## Table of band gaps for crystals of space group Cmmm that contain oxygen

For 15 crystals of space group Cmmm that contain oxygen, the band gaps were calculated with LDA. The program used was FLEUR MaX-R8.1. The table below shows the results. Before these calculations, the structures had been relaxed with r2SCAN, which is a different method. Only the mean atomic mass does not come from the calculations. It is computed from the formula.

| crystal | band gap (eV) | mean atomic mass (u) |
|---|---|---|
| Bi4TeSO4 | 0.2 | 105.96 |
| Pb2OF2 | 1.3 | 93.68 |
| Sr2I2O | 2.3 | 89.01 |
| Ba4SnPbO8 | 1.8 | 71.66 |
| LuWO4 | 0.0 | 70.47 |
| La3TiBi2O9 | 0.0 | 68.44 |
| Sr2Cl2O | 3.2 | 52.43 |
| ZrTi2O | 0.0 | 50.74 |
| Sr3ZnO4 | 1.8 | 49.03 |
| ScWO4 | 0.0 | 48.80 |
| Sr2OF2 | 2.6 | 45.85 |
| La3TiAl2O9 | 0.0 | 44.17 |
| SrCu2O3 | 0.0 | 43.78 |
| ScNbO4 | 2.1 | 33.64 |
| Si3SnO8 | 3.4 | 27.58 |

The mean atomic mass does not follow the band gap in any clear way for these crystals.

This type of calculation does not establish that all of these crystals can be made, and some of them have never existed outside calculations.